For 6 crystals of space group P4mm, the table gives the lattice parameter a and density. The values come from calculations with vdW-DF, carried out in SIESTA 5.4.2. No calculation enters the mean atomic mass. It is derived from the formula of each crystal.

| crystal | a (Å) | density (g/cm³) | mean atomic mass (u) |
|---|---|---|---|
| MgTiO3 | 3.75 | 3.01 | 24.0 |
| TiGeO3 | 3.81 | 4.02 | 33.7 |
| SrTiO3 | 3.97 | 4.81 | 36.7 |
| BaTiO3 | 4.03 | 5.55 | 46.6 |
| WMoO6 | 5.35 | 5.23 | 47.0 |
| PbTiO3 | 3.89 | 6.87 | 60.6 |

The lattice parameter a and the mean atomic mass mostly rise together in this table. The tendency does not hold for BaTiO3 and PbTiO3. Although the lattice parameter a is larger for BaTiO3, at 4.03 Å compared with 3.89 Å, its mean atomic mass of 46.6 u is lower than the 60.6 u of PbTiO3. Of all crystals in the table, WMoO6 has the largest lattice parameter a, at 5.35 Å. The smallest lattice parameter a belongs to MgTiO3, at 3.75 Å.